## Table of maximum gap near the Fermi level and maximum atomic spin moment: point defects in crystals that contain selenium

Calculated values of maximum gap near the Fermi level and maximum atomic spin moment are given below for 11 point defects in crystals that contain selenium. All calculations used PBE+D3(BJ) and were run in GPAW.

```
crystal      crystal structure                                             defect  max. gap near the Fermi level (eV)  max. spin moment of an atom (μB)
Bi3SbTe4Se2                R3m                         Mn-doped, cell of 30 atoms                                0.36                               3.7
SiSe2                     Ibam                         Fe-doped, cell of 36 atoms                                0.30                               2.9
Bi2Se3                    Pnma                                           6.25% Cr                                0.58                               2.8
Sb2Se3                    Pnma                                           12.5% Ti                                0.27                               0.6
Mo2SeS3                   P3m1                          F-doped, cell of 24 atoms                                0.25                               0.3
Sb2SeSI2                P2_1/m                                           12.5% Te                                0.83                               0.3
SbSeI                     Pnma                                           12.5% Te                                0.82                               0.3
SnSeS                     P3m1                          N-doped, cell of 24 atoms                                0.30                               0.2
GaSe                       R3m  Ga-on-Se antisite (site 2 of 2), cell of 28 atoms                                0.53                               0.1
W2TeSe3                   P3m1  Se-on-W antisite (next to 6 Se), cell of 24 atoms                                0.30                               0.0
Al2SeS                     R3m                  Al interstitial, cell of 29 atoms                                0.61                               0.0
```

No clear trend links maximum gap near the Fermi level with maximum atomic spin moment across these crystals. For the 4 entries that contain sulfur, the mean maximum atomic spin moment is 0.2 μB. The remaining entries have a mean of 1.5 μB.